Calculations with LDA in VASP 6.6.1 gave the birefringence and minimum direct gap of 7 crystals that contain magnesium, which are listed in the table.

| crystal | structure | birefringence, extraordinary less ordinary index | minimum direct gap (eV) |
|---|---|---|---|
| MgZnGe2O6 | R3 | -0.063 | 3.32 |
| MgSiO3 | R-3 | -0.035 | 6.57 |
| Mg3ZnO4 | P3m1 | -0.017 | 2.18 |
| Ca2MgO3 | P-3m1 | -0.004 | 4.50 |
| MgO2 | Pa-3 | 0.000 | 4.12 |
| MgF2 | rutile | 0.012 | 7.10 |
| MgTe | wurtzite | 0.026 | 2.43 |

No clear relation between the birefringence and the minimum direct gap appeared in this table.